The minimum optical phonon frequency, maximum zone-centre phonon frequency without LO shift and volume per atom of crystals of space group P-43m

Below are 12 crystals of space group P-43m. For each, the minimum optical phonon frequency, maximum zone-centre phonon frequency without LO shift and volume per atom were calculated. The calculations used MACE-MPA-0 in MACE.

| crystal | min. optical phonon at Γ (cm⁻¹) | max. phonon at Γ, no LO shift (cm⁻¹) | volume per atom (Å³) |
|---|---|---|---|
| CuBC4N4 | 106.0 | 2289.1 | 15.4 |
| GeSn4C3 | 94.5 | 492.8 | 19.2 |
| TiNb3O8 | 87.0 | 615.6 | 10.8 |
| Mg3Sb2P4 | 91.2 | 252.7 | 25.5 |
| Na3CuCl4 | 60.5 | 193.8 | 27.8 |
| GeSn3Pb4 | 21.7 | 143.6 | 37.4 |
| InB3N4 | 232.6 | 1005.1 | 8.1 |
| V4Ni4Si3Pb | 96.3 | 321.8 | 14.8 |
| Rb4HfSe4 | 34.5 | 215.9 | 37.5 |
| Si5Sn3 | 79.1 | 365.0 | 25.7 |
| Ge4SnPb3 | 30.8 | 163.8 | 31.3 |
| Si4GeC3 | 181.1 | 585.8 | 12.8 |

The minimum optical phonon frequency tends to fall as the volume per atom rises. It is mostly lower where the volume per atom is larger. CuBC4N4 is an exception. Its volume per atom is larger than that of TiNb3O8, 15.4 Å³ against 10.8 Å³. Yet its minimum optical phonon frequency is higher, 106.0 cm⁻¹ against 87.0 cm⁻¹.

The crystals that contain lead number 3. They have a mean minimum optical phonon frequency of 49.6 cm⁻¹. For the rest it is 107.4 cm⁻¹. For InB3N4, the minimum optical phonon frequency is 232.6 cm⁻¹. No other crystal here reaches that. At the other end stands GeSn3Pb4, with 21.7 cm⁻¹.